Calculated elastic constant C33, maximum zone-centre phonon frequency without LO shift and formation energy for 10 crystals of space group P3m1 (MACE-MPA-0, MACE). Mean atomic mass comes straight from the formula, not from the calculations.

```
crystal     C33 (GPa)  max. phonon at Γ, no LO shift (cm⁻¹)  mean atomic mass (u)  formation energy (eV/atom)
SiSn3Pb2           55                                   279                   133                      0.2020
ZnPbAsP            23                                   291                    95                      0.0282
NiPtSi            166                                   350                    94                     −0.5171
Zn2HgSeS2         111                                   296                    79                     −0.5311
Si3GeSn2          124                                   379                    66                      0.1188
Zn8TeSe3S4        115                                   311                    63                     −0.7095
MgZn3TeS3         102                                   333                    56                     −0.8408
Al2GaB3As6        168                                   451                    50                      0.0191
Ga2CO             215                                   572                    42                     −0.5094
MgZn8CdO10        194                                   563                    41                     −1.6346
```

There is a general tendency here for a higher maximum zone-centre phonon frequency without LO shift to go with a higher elastic constant C33. ZnPbAsP goes against this: its maximum zone-centre phonon frequency without LO shift is higher than that of SiSn3Pb2 (291 cm⁻¹ against 279 cm⁻¹), yet its elastic constant C33 of 23 GPa is lower than the 55 GPa of SiSn3Pb2.